What follows are calculated volume per atom and density for 8 crystals of space group R3m. I did the calculations in MACE at the MACE-MPA-0 level. The mean atomic mass is not something I calculated. It follows directly from the formula.

```
crystal       volume per atom (Å³)  density (g/cm³)  mean atomic mass (u)
Sc2TeSeO                    19.880            5.220                 62.50
SiGe5Sn2                    25.651            5.087                 78.58
Zn4CdSe5                    24.930            5.121                 76.88
Si3Ge7                      22.394            4.395                 59.27
HfMoC2                      14.190            8.732                 74.62
Al2Ga3Bi2As3                27.601            5.450                 90.59
Si8GeSn                     22.109            3.125                 41.60
ScZnInO4                    13.096            5.238                 41.31
```

Al2Ga3Bi2As3 comes out on top in volume per atom at 27.601 Å³, while ScZnInO4 sits at the bottom with 13.096 Å³. I see a general trend: a larger volume per atom usually comes with a higher mean atomic mass. Compare Si3Ge7 with HfMoC2. The volume per atom of Si3Ge7 is 22.394 Å³, that of HfMoC2 14.190 Å³, but the mean atomic mass of Si3Ge7, 59.27 u, is lower than that of HfMoC2, 74.62 u.